This table holds calculated density, volume per atom, minimum optical phonon frequency and formation energy for 17 crystals of two elements. The method is r2SCAN, and the program is the unnamed code.

| crystal | density (g/cm³) | volume per atom (Å³) | min. optical phonon at Γ (cm⁻¹) | formation energy (eV/atom) |
|---|---|---|---|---|
| CdSe (wurtzite) | 5.50 | 28.872 | 34 | −0.7636 |
| Pd5Sn (R32) | 11.52 | 15.633 | 69 | −0.3460 |
| WMo3 (Immm) | 12.47 | 15.707 | 136 | −0.0045 |
| MgO (P6_3/mmc) | 3.04 | 11.001 | 298 | −2.9101 |
| MoP (WC type) | 7.31 | 14.418 | 397 | −0.7102 |
| Ti3Ga (P6_3/mmc) | 5.48 | 16.154 | 143 | −0.3606 |
| AlN (NiAs type) | 4.05 | 8.411 | 196 | −1.2929 |
| Si3P4 (P6_3/m) | 2.30 | 21.497 | −146 | 0.0504 |
| WSi2 (I4/mmm) | 9.91 | 13.412 | 265 | −0.3122 |
| LaZn2 (P6/mmm) | 6.55 | 22.789 | 116 | −0.3659 |
| ThCd2 (P6/mmm) | 9.92 | 25.504 | 67 | −0.2142 |
| Ti2O3 (R-3c) | 4.63 | 10.313 | 215 | −3.1712 |
| Ga2Ru (Fddd) | 9.51 | 13.996 | 79 | −0.4407 |
| Mg2Bi (P6/mmm) | 5.50 | 25.912 | −117 | 0.1125 |
| WAs2 (I4/mmm) | 9.84 | 18.779 | 111 | 0.2650 |
| SnP3 (R-3m) | 4.13 | 21.259 | 77 | −0.0255 |
| SnC (R3m) | 6.75 | 16.069 | 67 | 0.6950 |

The minimum optical phonon frequency is highest for MoP, at 397 cm⁻¹, and lowest for Si3P4, at −146 cm⁻¹. As volume per atom rises, minimum optical phonon frequency mostly falls.

Compare LaZn2 with SnC. With 22.789 Å³, LaZn2 has the larger volume per atom (against 16.069 Å³), yet its minimum optical phonon frequency of 116 cm⁻¹ is higher than the 67 cm⁻¹ of SnC. Volume per atom barely separates Si3P4 from SnP3 (21.497 Å³, 21.259 Å³). Minimum optical phonon frequency does: −146 cm⁻¹ against 77 cm⁻¹.

The table gives imaginary frequencies with a minus sign. Their presence means that the structure is not stable in this form.